Films that contain lithium: work function and mean nearest-neighbour distance

The table covers 11 films that contain lithium. Its columns give the work function and mean nearest-neighbour distance, computed with RPBE in SIESTA 5.4.2.

```
crystal              crystal structure                     film  work function (eV)  mean nearest-neighbour distance (Å)
LiAgPd(001)                          –   9 Å, Li at the surface               2.642                                 2.70
Li3GaIn(11-20)                     R3m                    4.6 Å               3.116                                 2.78
Li3LaBi2(10-10)                      –  12 Å, Li at the surface               3.283                                 2.93
Li2Mg15Cd3(111)                      –  13 Å, Li at the surface               3.304                                 3.11
Li5Ga6In4Ru5(110)                    –  11 Å, In at the surface               3.731                                 2.62
Li5Ga6Ru5Si4(110)                    –  11 Å, Si at the surface               3.903                                 2.55
LiGa2Ru(110)                         –  11 Å, Ga at the surface               3.937                                 2.60
Li7La3Cu2Bi6(10-10)                  –  12 Å, Cu at the surface               3.959                                 2.83
Li5Ga6Ru5Ge4(110)                    –  11 Å, Ge at the surface               3.961                                 2.60
Li7La3Ag2Bi6(10-10)                  –  12 Å, Ag at the surface               4.036                                 2.94
Li7La3In2Bi6(10-10)                  –  12 Å, In at the surface               4.063                                 2.98
```

Li7La3In2Bi6(10-10) has the largest work function in the table, at 4.063 eV. LiAgPd(001) has the smallest work function, at 2.642 eV. Knowing the work function of a crystal here does not help to guess its mean nearest-neighbour distance.